Computed density of states near the Fermi level, maximum atomic spin moment, surface energy and work function across films that contain titanium

This brief covers 14 films that contain titanium. Their density of states near the Fermi level, maximum atomic spin moment, surface energy and work function were calculated with PBEsol, run in VASP 6.6.1.

| crystal | crystal structure | film | DOS within 0.2 eV of the Fermi level (states/eV per atom) | max. spin moment of an atom (μB) | surface energy (J/m²) | work function (eV) |
|---|---|---|---|---|---|---|
| TiCrO4(100) | Cmmm | 9.6 Å | 0.383 | 2.13 | 0.93 | 6.3 |
| TiAu2(001) | I4/mmm | 12.7 Å | 1.048 | 0.34 | 1.96 | 5.2 |
| TiVO4(100) | I-4m2 | 3.7 Å | 0.554 | 0.50 | 0.53 | 4.7 |
| TiTaAl3Co(010) | Amm2 | 3.8 Å | 0.789 | 0.00 | 1.85 | 4.0 |
| TiNbO4(100) | I-4m2 | 3.9 Å | 0.387 | 0.00 | 0.62 | 4.0 |
| HfTiN2(11-20) | P-6m2 | 6.0 Å | 0.514 | 0.36 | 2.26 | 4.0 |
| Ti3Cr2N5(100) | C2/m | 17.0 Å | 0.369 | 2.04 | 2.70 | 3.7 |
| Ti2V2CN(100) | C2/m | 6.8 Å | 0.829 | 0.81 | 2.71 | 3.6 |
| Ti3CrN4(010) | C2/m | 7.4 Å | 0.484 | 1.84 | 2.77 | 3.6 |
| Ti2CrN3(001) | Immm | 17.5 Å | 0.377 | 2.11 | 2.79 | 3.4 |
| KTiSe2(11-20) | R3m | 5.6 Å | 0.447 | 0.21 | 0.36 | 3.2 |
| Ti2Co(101) | I4/mmm | 11.3 Å | 1.056 | 0.00 | 2.43 | 3.2 |
| HfTiCrN3(110) | I4mm | 6.5 Å | 0.278 | 2.76 | 1.39 | 2.9 |
| Cs2TiPCl(11-20) | P-6m2 | 8.5 Å | 0.495 | 0.64 | -0.05 | 2.0 |

The density of states near the Fermi level and the maximum atomic spin moment broadly run in opposite directions: crystals with a higher density of states near the Fermi level generally have a smaller maximum atomic spin moment. Ti2V2CN(100) and TiNbO4(100) run against this: Ti2V2CN(100) has the higher density of states near the Fermi level (0.829 states/eV per atom against 0.387 states/eV per atom), yet its maximum atomic spin moment is larger, 0.81 μB against 0.00 μB.